This table holds lattice parameter a and band gap for 8 crystals with the wurtzite structure. The values come from RPBE calculations run in GPAW 26.7.0. The mean atomic mass is fixed by the chemical formula rather than computed.

| crystal | mean atomic mass (u) | a (Å) | band gap (eV) |
|---|---|---|---|
| GaN | 41.87 | 3.279 | 1.492 |
| ZnTe | 96.49 | 4.409 | 1.093 |
| InN | 64.41 | 3.604 | 0.000 |
| SiGe | 50.36 | 3.981 | 0.382 |
| BP | 20.89 | 3.221 | 1.216 |
| AlAs | 50.95 | 4.078 | 1.690 |
| HgTe | 164.09 | 4.768 | 0.000 |
| AlSb | 74.37 | 4.424 | 0.972 |

HgTe tops the table in lattice parameter a with 4.768 Å, while BP comes last with 3.221 Å. Crystals with a higher mean atomic mass mostly have a larger lattice parameter a as well. ZnTe and AlSb go against this. The mean atomic mass is 96.49 u for ZnTe and 74.37 u for AlSb, while the lattice parameter a is 4.409 Å for ZnTe and 4.424 Å for AlSb, so ZnTe has the smaller lattice parameter a despite its higher mean atomic mass.